### Results for crystals of space group P3m1: mean nearest-neighbour distance and density

The table that follows gives calculated values of mean nearest-neighbour distance and density for 10 crystals of space group P3m1. All calculations were run in SevenNet with SevenNet-0.

| crystal | mean nearest-neighbour distance (Å) | density (g/cm³) |
|---|---|---|
| LuBiO3 | 2.30 | 10.09 |
| Mg3Zn5O8 | 2.00 | 4.44 |
| Y2CdSe4 | 2.69 | 4.16 |
| MnFeNi | 2.40 | 8.81 |
| RhRu | 2.65 | 11.88 |
| CoNiSi | 2.32 | 7.49 |
| YScN2 | 2.22 | 4.30 |
| TaSiC2 | 1.94 | 7.93 |
| Ga3InP4 | 2.40 | 4.19 |
| Ta3Re7 | 2.77 | 19.07 |

In this set, knowing the density of a crystal says little about its mean nearest-neighbour distance. Of the crystals listed, Ta3Re7 has the highest density, at 19.07 g/cm³, and Y2CdSe4 the lowest, at 4.16 g/cm³.